Longitudinal speed of sound, bulk modulus, Young's modulus and Poisson's ratio across crystals of three elements

We calculated longitudinal speed of sound, bulk modulus, Young's modulus and Poisson's ratio for 15 crystals of three elements with MACE-MPA-0, using MACE. The table gives the results.

| crystal | structure | longitudinal speed of sound (km/s) | bulk modulus (GPa) | Young's modulus (GPa) | Poisson's ratio |
|---|---|---|---|---|---|
| BaLi9Co2 | P6/mmm | 3.73 | 17.88 | 26 | 0.2576 |
| RbInS2 | I4/mcm | 3.14 | 21.90 | 30 | 0.2735 |
| Zr2SiPb | Pmn2_1 | 4.17 | 83.38 | 110 | 0.2802 |
| GdGa3O6 | C2/m | 5.62 | 115.51 | 142 | 0.2951 |
| Lu3ScS4 | Pm-3m | 4.76 | 104.29 | 128 | 0.2953 |
| Co10Ag3Pd | Pm | 5.18 | 157.09 | 183 | 0.3059 |
| Rb2PtH4 | I4/mmm | 2.69 | 19.91 | 21 | 0.3275 |
| TiVO4 | P2_12_12_1 | 8.02 | 173.90 | 180 | 0.3276 |
| PtIrSi | half-Heusler | 4.79 | 232.81 | 229 | 0.3360 |
| NbVMn | Imma | 6.54 | 219.94 | 214 | 0.3382 |
| Ge5Sn4Pb | R3m | 3.26 | 42.19 | 40 | 0.3433 |
| RuW3Mo2 | Amm2 | 5.25 | 287.27 | 260 | 0.3491 |
| Ti2CoO4 | spinel | 6.92 | 162.45 | 128 | 0.3686 |
| Ta3Nb3Zn4 | Amm2 | 4.54 | 160.34 | 126 | 0.3689 |
| NiPtW2 | C2/m | 4.55 | 267.52 | 198 | 0.3764 |

A higher Young's modulus generally goes with a higher bulk modulus in this set. The trend does not hold for GdGa3O6 and Ta3Nb3Zn4. With 142 GPa against 126 GPa, the Young's modulus of GdGa3O6 is higher, while its bulk modulus, 115.51 GPa against 160.34 GPa, is lower. Likewise, Co10Ag3Pd combines a higher Young's modulus than Ti2CoO4 (183 GPa versus 128 GPa) with a lower bulk modulus (157.09 GPa versus 162.45 GPa).